**Computed minimum direct gap and surface energy for films with (10-10) faces**

This table gives calculated values, not measured ones: the minimum direct gap and surface energy of 12 films with (10-10) faces, obtained with r2SCAN in GPAW.

```
crystal          crystal structure    film  minimum direct gap (eV)  surface energy (J/m²)
AlN(10-10)                wurtzite  16.2 Å                     3.43                   2.43
KAlMo2O8(10-10)              P-3m1   9.7 Å                     0.78                   2.22
BP(10-10)                 wurtzite  16.5 Å                     1.58                   1.60
BeS(10-10)                wurtzite  11.8 Å                     4.62                   0.63
InAs(10-10)               wurtzite  14.9 Å                     0.71                   0.50
GaSb(10-10)               wurtzite  14.9 Å                     0.87                   0.48
CdS(10-10)                wurtzite  14.3 Å                     1.75                   0.43
MgTe(10-10)                 P6_422  14.2 Å                     2.19                   0.42
ZnSe(10-10)               wurtzite  14.0 Å                     2.18                   0.38
InSb(10-10)               wurtzite   8.0 Å                     1.03                   0.38
Mg4PBr5(10-10)               P-62m   6.8 Å                     3.32                   0.14
HgTe(10-10)               wurtzite  15.9 Å                     0.49                   0.13
```

The highest surface energy belongs to AlN(10-10) (2.43 J/m²), the lowest to HgTe(10-10) (0.13 J/m²). Across these crystals, knowing the surface energy tells little about the minimum direct gap.